This entry gives distance to the site's neighbours and density of states near the Fermi level for 12 point defects in crystals that contain germanium. The values come from PBE calculations in the unnamed plane-wave code.

| crystal | crystal structure | defect | mean distance to neighbours (Å) | DOS within 0.4 eV of the Fermi level (states/eV per atom) |
|---|---|---|---|---|
| Y2Al2SiGe | C2/m | 25% As | 2.8996 | 0.3 |
| Ti3TaSi3Ge | Pmm2 | Nb-doped, cell of 32 atoms | 2.8561 | 0.6 |
| WGe | P2_13 | 25% P | 2.8437 | 0.6 |
| PdPtSiGe | P2_1/m | 12.5% Cu | 2.7271 | 0.3 |
| Si3Ge4Sn2C | Imm2 | 12.5% Bi | 2.6698 | 0.2 |
| Co2Ni2SiGe | Pm | 25% Pt | 2.6583 | 0.7 |
| CoPtSiGe | Pm | 12.5% Ga | 2.6277 | 0.3 |
| Ni6Pt2Si7Ge | Pm | 8.33% Al | 2.6184 | 0.4 |
| NiPd2PtGe4 | Pm | 12.5% As | 2.5681 | 0.4 |
| Ge | R-3 | 12.5% Mn, +2.4% biaxial strain in the (0001) plane | 2.4488 | 0.5 |
| Ge2Sn2C | Cm | 8.33% In | 2.3180 | 0.2 |
| Ga13Ge2 | R-3m | N-doped, cell of 30 atoms | 1.7747 | 0.4 |

The largest distance to the site's neighbours is that of Y2Al2SiGe with 25% As, at 2.8996 Å. The smallest distance to the site's neighbours is that of N-doped Ga13Ge2, at 1.7747 Å. The density of states near the Fermi level does not follow the distance to the site's neighbours in any clear way in these data. For Co2Ni2SiGe with 25% Pt and Ni6Pt2Si7Ge with 8.33% Al, the distance to the site's neighbours is close (2.6583 Å, 2.6184 Å). The density of states near the Fermi level is 0.7 states/eV per atom for Co2Ni2SiGe with 25% Pt and 0.4 states/eV per atom for Ni6Pt2Si7Ge with 8.33% Al. The 7 crystals that contain silicon have a mean distance to the site's neighbours of 2.7224 Å. The others have a mean distance to the site's neighbours of 2.3907 Å.